For 9 single layers, the minimum direct gap, electron affinity and mean nearest-neighbour distance were calculated with PBE using VASP 6.6.1, and the results are collected in the table below.

| crystal | minimum direct gap (eV) | electron affinity (eV) | mean nearest-neighbour distance (Å) |
|---|---|---|---|
| NbIrS4 | 0.44 | 4.927 | 2.42 |
| Bi2As2TeSe3S2 | 0.63 | 5.118 | 2.68 |
| MoS3 | 1.39 | 5.355 | 2.19 |
| Ge4Te3Se | 0.94 | 3.439 | 2.66 |
| GeTe | 0.93 | 3.387 | 2.74 |
| Bi3SbTe3Se3 | 0.85 | 4.858 | 2.93 |
| Ge2Sb2S5 | 0.76 | 4.918 | 2.70 |
| SnPbCl4 | 2.93 | 4.340 | 2.90 |
| ZnSnBr6 | 2.00 | 5.198 | 2.65 |

The largest mean nearest-neighbour distance in the table belongs to Bi3SbTe3Se3, at 2.93 Å, while the smallest is that of MoS3, at 2.19 Å. As a general tendency, rather than a rule, the crystals with a larger mean nearest-neighbour distance are those with a smaller electron affinity. Bi3SbTe3Se3 departs from this tendency: its mean nearest-neighbour distance is larger than that of Ge4Te3Se (2.93 Å against 2.66 Å), yet its electron affinity is larger (4.858 eV against 3.439 eV). Bi2As2TeSe3S2 and Ge4Te3Se have nearly the same mean nearest-neighbour distance (2.68 Å and 2.66 Å), yet their electron affinity differs clearly (5.118 eV against 3.439 eV).